Computed density, shear modulus, Debye temperature and mean nearest-neighbour distance for a set of crystals that contain yttrium

The table below summarises the density, shear modulus, Debye temperature and mean nearest-neighbour distance of 8 crystals that contain yttrium. All values were obtained from MACE-MPA-0 calculations performed in MACE.

| crystal | density (g/cm³) | shear modulus (GPa) | elastic Debye temperature (K) | mean nearest-neighbour distance (Å) |
|---|---|---|---|---|
| YAuSn (half-Heusler) | 8.7 | 37.2 | 233 | 2.923 |
| Y2In3N5 (R-3m) | 7.1 | 75.4 | 449 | 2.391 |
| Y2ZnRh (P4/mmm) | 6.7 | 34.0 | 270 | 3.015 |
| YTaNbInO8 (P2) | 6.5 | 46.2 | 380 | 1.985 |
| YNbZn2O6 (Cc) | 5.0 | 27.8 | 332 | 1.982 |
| YSc4GaN6 (P2/c) | 4.9 | 110.1 | 684 | 2.222 |
| YAl3N4 (Cmmm) | 4.6 | 137.1 | 831 | 2.095 |
| KYSO (P2/m) | 3.3 | 35.4 | 385 | 2.578 |

The Debye temperature is highest for YAl3N4, at 831 K, and lowest for YAuSn, at 233 K. A higher shear modulus is, for the most part, accompanied by a higher Debye temperature. Comparing YAuSn with YNbZn2O6 illustrates a departure from the trend. With a shear modulus of 37.2 GPa against 27.8 GPa, YAuSn might be expected to follow the pattern, yet its Debye temperature of 233 K is lower than the 332 K found for YNbZn2O6. The 3 crystals that contain nitrogen have a mean Debye temperature of 655 K, compared with 320 K for the remainder.

These calculations give no indication of whether each crystal can be synthesised, and some of them have so far been proposed only on paper.